# Density and volume per atom across crystals that contain phosphorus

I calculated the density and volume per atom for 15 crystals that contain phosphorus with PBEsol, using the unnamed plane-wave code, and put the results in the table below. The mean atomic mass isn't a calculated result. It follows directly from the formula.

```
crystal    structure  density (g/cm³)  volume per atom (Å³)  mean atomic mass (u)
KMgP          P4/nmm              2.1                24.493                    31
TiP2          P6/mmm              4.3                14.006                    37
Al3InP4        I-42m              3.1                21.540                    40
CrP         P6_3/mmc              4.6                15.035                    41
MnFeP2        Pmc2_1              6.5                11.024                    43
BiSbP2O8          Pm              5.4                13.440                    43
Cu3PS4        Pmn2_1              4.3                16.728                    44
InP3            R-3m              4.4                19.569                    52
Ge3Sn3P7N        P-6              3.8                25.004                    57
GaIn3AsP3         Cm              4.9                24.659                    73
InP         wurtzite              4.8                25.375                    73
GaInSn4P2      P-6m2              6.4                23.385                    90
Ta4NbP5        P-6m2             10.4                15.496                    97
Cs2HgPBr6     P4/mmm              5.1                32.028                    98
Ta6As5P        P-62m             12.3                16.752                   124
```

The density ranges from 2.1 g/cm³ for KMgP up to 12.3 g/cm³ for Ta6As5P. Crystals with a higher mean atomic mass mostly have a higher density as well, though not in every case. InP and MnFeP2 go against it. The mean atomic mass of InP is higher than that of MnFeP2 (73 u and 43 u), but the density of InP is lower: 4.8 g/cm³ compared with 6.5 g/cm³. Even though its atoms are heavier, InP comes out less dense than MnFeP2. The reason is the volume per atom, 25.375 Å³ for InP versus 11.024 Å³ for MnFeP2. Since density is mean atomic mass divided by that volume, the extra room more than cancels the extra mass. With 97 u and 98 u, Ta4NbP5 and Cs2HgPBr6 are almost level in mean atomic mass. Their density is another matter: 10.4 g/cm³ against 5.1 g/cm³.